**Computed band gaps of crystals that contain oxygen**

Below are 12 crystals that contain oxygen. Their band gaps come from calculations with HSE06, run in VASP. These results rest on structures relaxed with PBEsol, which is another method than the one used here. The mean atomic mass follows from the formula alone. No calculation of the crystal is needed for it.

```json
[
  {"crystal": "Cu2SeO (P-6m2)", "band gap (eV)": 0.00, "mean atomic mass (u)": 55.52},
  {"crystal": "LaTi2BiO6 (Cm)", "band gap (eV)": 0.00, "mean atomic mass (u)": 53.96},
  {"crystal": "TaSbO5 (Pmmm)", "band gap (eV)": 2.11, "mean atomic mass (u)": 54.67},
  {"crystal": "TaNbO5 (I4mm)", "band gap (eV)": 2.65, "mean atomic mass (u)": 50.55},
  {"crystal": "BaMgHfTiO6 (F-43m)", "band gap (eV)": 2.87, "mean atomic mass (u)": 48.40},
  {"crystal": "Ba2LiScO4 (P4/mmm)", "band gap (eV)": 3.11, "mean atomic mass (u)": 48.82},
  {"crystal": "TiSnO4 (Cmmm)", "band gap (eV)": 3.33, "mean atomic mass (u)": 38.43},
  {"crystal": "ScAlCu2O4 (P2/m)", "band gap (eV)": 3.43, "mean atomic mass (u)": 32.88},
  {"crystal": "LuAl2BiO6 (P4/mmm)", "band gap (eV)": 3.76, "mean atomic mass (u)": 53.39},
  {"crystal": "LuYV2O8 (I-4m2)", "band gap (eV)": 4.46, "mean atomic mass (u)": 41.15},
  {"crystal": "SiGeO4 (P6_3)", "band gap (eV)": 6.29, "mean atomic mass (u)": 27.45},
  {"crystal": "SiO2 (I-42d)", "band gap (eV)": 7.61, "mean atomic mass (u)": 20.03}
]
```

Although LaTi2BiO6 and LuAl2BiO6 agree closely in mean atomic mass (53.96 u against 53.39 u), they differ clearly in band gap. The values are 0.00 eV and 3.76 eV. On the whole, a higher mean atomic mass goes with a smaller band gap in this table. A few crystals may not follow this. LuAl2BiO6 and BaMgHfTiO6 go against this tendency. LuAl2BiO6 has the higher mean atomic mass of the two (53.39 u and 48.40 u), but its band gap of 3.76 eV is larger than that of BaMgHfTiO6, which is 2.87 eV.